### Calculated mean nearest-neighbour distance, density and minimum direct gap of crystals that contain carbon

For 10 crystals that contain carbon, the mean nearest-neighbour distance, density and minimum direct gap were calculated with rVV10, using the unnamed code, and the results are collected in the following table.

```
crystal	structure	mean nearest-neighbour distance (Å)	density (g/cm³)	minimum direct gap (eV)
Te2C	Pbcn	1.93	4.4	0.7
ZnH10C10I4N2	P2_1/c	1.39	2.8	1.1
H5SeC9ClO	P-1	1.29	2.1	1.1
SnH9C3Br	P2_1/m	1.28	2.4	4.0
H6C14SN2OF2	P-1	1.25	1.7	0.3
H6C8S	P2_1	1.21	1.5	2.6
H8C13O	P2/c	1.17	1.5	2.4
CO2	Pbcn	1.17	1.7	6.3
H3C5	P2_1/c	1.17	1.4	2.4
H7C11N	P2_1/c	1.17	1.5	2.0
```

Crystals with a larger mean nearest-neighbour distance tend, on the whole, to have a higher density as well. H6C8S departs from this trend. Its mean nearest-neighbour distance is larger than that of CO2 (1.21 Å against 1.17 Å), yet its density is lower (1.5 g/cm³ against 1.7 g/cm³).